In VASP, with r2SCAN, the Fermi velocity, density, formation energy and mean nearest-neighbour distance were calculated for 6 crystals of space group P6_3/mmc, and the table reports the results.

| crystal | mean Fermi velocity (×10⁵ m/s) | density (g/cm³) | formation energy (eV/atom) | mean nearest-neighbour distance (Å) |
|---|---|---|---|---|
| NbS | 3.7 | 5.52 | −0.608 | 2.40 |
| YS | 4.6 | 3.91 | −2.033 | 2.69 |
| TiSb | 2.1 | 5.26 | −0.201 | 2.74 |
| AsTe | 5.8 | 5.34 | 0.343 | 2.87 |
| ThSi | 3.3 | 6.38 | −0.296 | 2.94 |
| CsSb | 0.9 | 2.82 | 0.529 | 3.78 |

In general, a higher formation energy goes with a larger mean nearest-neighbour distance in this table. Compare NbS and YS. Although the formation energy of NbS is higher (−0.608 eV/atom against −2.033 eV/atom), its mean nearest-neighbour distance (2.40 Å) is smaller than the 2.69 Å of YS. Of all entries, CsSb shows the highest formation energy and YS the lowest, with 0.529 eV/atom and −2.033 eV/atom respectively.